The following values of minimum direct gap and electron affinity were computed for 6 films with (11-20) faces. All calculations were performed with PBE+D3(BJ) in CP2K. The crystal structures had been relaxed with LDA before these calculations were made.

```
crystal           crystal structure    film  minimum direct gap (eV)  electron affinity (eV)
La2AlGaO6(11-20)                R-3  10.8 Å                    3.440                    2.81
Cd2TeS(11-20)                  P3m1   4.3 Å                    2.541                    3.16
ZnSiN2(11-20)                   R3m   7.6 Å                    1.219                    4.23
GaInSb2(11-20)                  R3m   8.9 Å                    0.994                    3.87
Hg2TeSe(11-20)                 P3m1   8.9 Å                    0.845                    4.27
Hg3TeS2(11-20)                 P3m1   8.5 Å                    0.745                    4.38
```

If the crystals are compared pairwise, the one with the larger minimum direct gap mostly has the smaller electron affinity. Exceptions do occur. For ZnSiN2(11-20), a minimum direct gap of 1.219 eV is found together with an electron affinity of 4.23 eV, and for GaInSb2(11-20), a minimum direct gap of 0.994 eV together with an electron affinity of 3.87 eV. Thus ZnSiN2(11-20) has the larger minimum direct gap, but its electron affinity is larger.